**Crystals that contain copper compared by Debye temperature and volume per atom**

This table holds 14 crystals that contain copper. Each row gives the Debye temperature and volume per atom, calculated with PBEsol in the unnamed code. Calculations like these leave open whether each crystal can actually be made. A few may exist only on paper.

```
crystal      structure  elastic Debye temperature (K)  volume per atom (Å³)
AlGaCu2O4         P2/m                         540.59                 10.41
VCu3            P4/mmm                         392.17                 11.69
Ti3Co4Cu          R-3m                         330.09                 11.97
Cu5Ag           P4/mmm                         329.92                 12.26
GaIn2Cu3O6        C2/m                         379.89                 12.67
AlCuW             Imma                         474.45                 13.22
Cu5Ag3          I4/mmm                         307.62                 13.43
Cu2B2SeS3           C2                         501.68                 14.40
Zr4Ti4Cu3Ag       I4mm                         316.57                 17.25
In2CuAg           Pmm2                         167.26                 18.65
CuAu5Sn6         P-3m1                         180.73                 21.78
GaCuTe2       I4_1/amd                         250.96                 21.87
AlGaCu2Te4         I-4                         238.51                 26.80
CuAg3Br4         P-43m                         110.20                 26.93
```

The Debye temperature ranges from 110.20 K for CuAg3Br4 to 540.59 K for AlGaCu2O4. The table shows a trend. The volume per atom is usually smaller in crystals whose Debye temperature is higher. Ti3Co4Cu has a Debye temperature of 330.09 K and a volume per atom of 11.97 Å³. Cu2B2SeS3 has a higher Debye temperature, 501.68 K. Its volume per atom, 14.40 Å³, is nonetheless larger. This pair goes against the trend. Group the crystals. Those that contain aluminium (3 of them) average 417.85 K in Debye temperature. The remaining ones average 297.01 K.